**Calculated change in volume per atom and substitution energy of bismuth-doped crystals that contain sulfur**

In the following table, 9 bismuth-doped crystals that contain sulfur are compared by their change in volume per atom and substitution energy, each value calculated with SevenNet-l3i5+D3(BJ) in SevenNet.

\begin{tabular}{lrrrr}
\hline
crystal & crystal structure & defect & change in volume (\%) & substitution energy (eV) \\
\hline
PtSeS & P3m1 & Bi-doped, cell of 24 atoms & 3.57 & 0.7 \\
MoSnS4 & P-6m2 & Bi-doped, cell of 24 atoms & 2.04 & 1.2 \\
Sn4Se5S3 & Pm & Bi-doped, cell of 24 atoms & 1.85 & 1.1 \\
WMoTe2S2 & P3m1 & Bi-doped, cell of 24 atoms & 1.66 & 0.9 \\
Hf2Se3S & P-3m1 & Bi-doped, cell of 36 atoms & 1.39 & 3.1 \\
TiSnS4 & P3m1 & Bi-doped, cell of 24 atoms & 0.87 & 1.2 \\
W2Mo2Te3S5 & P3m1 & Bi-doped, cell of 36 atoms & 0.59 & 0.7 \\
ZrHfSeS3 & P3m1 & Bi-doped, cell of 24 atoms & 0.32 & 2.8 \\
Ag3SbS3 & R3c & Bi-doped, cell of 28 atoms & -0.37 & -0.1 \\
\hline
\end{tabular}

Bi-doped Hf2Se3S has the highest substitution energy in the table, 3.1 eV, and Bi-doped Ag3SbS3 the lowest substitution energy, -0.1 eV. Comparing substitution energy with change in volume per atom across the table reveals no clear pattern. A mean substitution energy of 1.9 eV is found for the 4 crystals that contain selenium, compared with 0.8 eV for the others.

In what follows, defects are neutral, and each energy assumes that atoms are exchanged with the pure elements.